Below are band gaps for 9 crystals of three elements. They come from calculations with HSEsol, carried out in VASP 6.6.1. These calculations start from structures relaxed earlier with PBEsol. The mean atomic masses were worked out from the formulas alone.

| crystal | structure | band gap (eV) | mean atomic mass (u) |
|---|---|---|---|
| Ge2Sb2Te5 | Cm | 0.000 | 114.1 |
| Pb3SeS2 | Immm | 0.620 | 127.4 |
| CsGeBr3 | R3m | 0.843 | 89.1 |
| W2MoO9 | P-3m1 | 1.270 | 50.6 |
| GaIn3O6 | R3 | 2.876 | 51.0 |
| SrCa3Se4 | Pm-3m | 2.880 | 65.5 |
| LaScO3 | cubic perovskite | 4.126 | 46.4 |
| Li3ICl2 | I4/mmm | 5.547 | 36.4 |
| Na2SO4 | Cmcm | 6.924 | 20.3 |

Broadly, a higher mean atomic mass comes with a smaller band gap in this table, although the pattern is not strict. Compare SrCa3Se4 and W2MoO9: mean atomic mass 65.5 u and 50.6 u, band gap 2.880 eV and 1.270 eV. Here the crystal with the higher mean atomic mass has the larger band gap, against the trend.